## Crystals of space group P-6m2: mean nearest-neighbour distance, density and Fermi velocity

In VASP, with PBEsol, the mean nearest-neighbour distance, density and Fermi velocity were calculated for 13 crystals of space group P-6m2, and the table reports the results.

```
crystal,mean nearest-neighbour distance (Å),density (g/cm³),mean Fermi velocity (×10⁵ m/s)
TiNbC2,2.097,5.53,5.88
V2TeSe,2.608,6.88,1.82
GdZnSi,2.608,7.15,4.71
Cd2TeSe,2.899,7.15,4.10
Cu3Ge,2.540,8.56,9.94
InCuPd2,2.571,9.31,5.18
HfNbCN,2.148,9.34,6.05
Mn3Pd,2.439,9.76,2.44
CoNi2Ru,2.472,10.16,2.50
NiAg3,2.686,10.49,5.24
TiTaN2,2.170,10.53,2.58
Co3Ir,2.466,13.19,2.64
Au3Pd,2.823,17.66,8.13
```

Across this set, the Fermi velocity does not follow the mean nearest-neighbour distance in any clear way. Nearly equal in mean nearest-neighbour distance, at 2.540 Å and 2.571 Å, Cu3Ge and InCuPd2 still differ clearly in Fermi velocity, at 9.94 ×10⁵ m/s and 5.18 ×10⁵ m/s.